Here we collect 8 crystals of space group P-3m1. For each, the minimum direct gap, mean nearest-neighbour distance and density were calculated with LDA, using SIESTA.

| crystal | minimum direct gap (eV) | mean nearest-neighbour distance (Å) | density (g/cm³) |
|---|---|---|---|
| Sr2CaBi2 | 0.21 | 3.284 | 5.8 |
| SrMg2As2 | 1.61 | 2.754 | 3.9 |
| BaAg2S2 | 0.99 | 2.687 | 6.2 |
| BaMg2N2 | 1.27 | 2.322 | 4.6 |
| GaIn2N3 | 0.84 | 2.226 | 8.3 |
| Ga2InN3 | 1.16 | 2.151 | 7.9 |
| CaZn2N2 | 1.10 | 2.135 | 5.6 |
| ScInCu2O4 | 1.21 | 1.883 | 5.7 |

- GaIn2N3 has the highest density of the table, 8.3 g/cm³. At the other end is SrMg2As2, with 3.9 g/cm³.
- Crystals with a higher density mostly have a smaller minimum direct gap, although this is a tendency rather than a strict rule.
- An exception appears with Ga2InN3 and Sr2CaBi2. The minimum direct gap of Ga2InN3 is larger (1.16 eV, against 0.21 eV for Sr2CaBi2), even though Ga2InN3 has the higher density (7.9 g/cm³, against 5.8 g/cm³).
- For the 3 crystals that contain indium, the mean density comes to 7.3 g/cm³. The remaining crystals average 5.2 g/cm³.
- Sr2CaBi2 and ScInCu2O4 have nearly the same density (5.8 g/cm³ and 5.7 g/cm³), yet their values of minimum direct gap differ clearly: 0.21 eV against 1.21 eV.

One known feature of LDA is that its volumes are usually slightly smaller than measured. The densities are therefore slightly too high.